# Calculated density and mean nearest-neighbour distance of crystals of space group P-6m2

We calculate density and mean nearest-neighbour distance for 11 crystals of space group P-6m2 with CHGNet 0.3.0, using the chgnet package, and list them below. The calculations do not produce the mean atomic mass. The formula determines it.

\begin{tabular}{lrrr}
\hline
crystal & density (g/cm³) & mean nearest-neighbour distance (Å) & mean atomic mass (u) \\
\hline
Ca5ZnO6 & 3.1 & 2.23 & 30.15 \\
MgZnO2 & 4.4 & 2.03 & 30.42 \\
ZnCd5O6 & 6.5 & 2.22 & 60.29 \\
Ni2SeS & 6.7 & 2.42 & 57.10 \\
Nb2VN3 & 7.5 & 2.18 & 46.46 \\
In2Bi3Sb & 8.1 & 3.20 & 163.06 \\
Co3Ge2 & 8.3 & 2.33 & 64.41 \\
Nb5MoN6 & 8.3 & 2.21 & 53.71 \\
FeCo3 & 8.9 & 2.47 & 58.16 \\
AlGaW4C2 & 13.2 & 2.29 & 107.01 \\
PtIr & 21.2 & 2.74 & 193.65 \\
\hline
\end{tabular}

As a rule, where the mean atomic mass is higher, the mean nearest-neighbour distance is larger too. Exceptions exist, among them AlGaW4C2 and FeCo3. The mean atomic mass of AlGaW4C2 is higher (107.01 u versus 58.16 u), while its mean nearest-neighbour distance is smaller (2.29 Å versus 2.47 Å). Of all entries, MgZnO2 shows the smallest mean nearest-neighbour distance, 2.03 Å, and In2Bi3Sb the largest mean nearest-neighbour distance, 3.20 Å.